### Mean nearest-neighbour distance and formation energy computed for crystals that contain zinc

The mean nearest-neighbour distance and formation energy given below for 14 crystals that contain zinc come from calculations with PET-OMAD-S in UPET 0.3.1. Some of these crystals exist only on paper, and calculations like these do not show which of them can be made.

```
crystal       structure  mean nearest-neighbour distance (Å)  formation energy (eV/atom)
Mg2ZnSe2S        Cmc2_1                                2.408                      -1.086
Mg2ZnCd3Se5S       P3m1                                2.543                      -0.788
Mg2ZnCd4Se7         R3m                                2.566                      -0.755
MgZn3TeSe2S          Pm                                2.441                      -0.705
Zn3PbS4             R3m                                2.376                      -0.654
MgZn3Hg2Se6          Cm                                2.495                      -0.585
Zn3HgTeSe2S          Pm                                2.454                      -0.469
ZnPbSeS            Pmm2                                2.549                      -0.424
Zn2Pb2Te3S           Pm                                2.638                      -0.348
ZnHg2PbS4           R3m                                2.496                      -0.342
ZnTeH4N2           P2_1                                1.362                      -0.271
ZnAu2SnSe4         Aem2                                2.488                      -0.160
ZnSnN2               Pm                                2.025                       0.010
TiZnSb2             R3m                                2.638                       0.178
```

We see no clear connection between the formation energy and the mean nearest-neighbour distance among these crystals.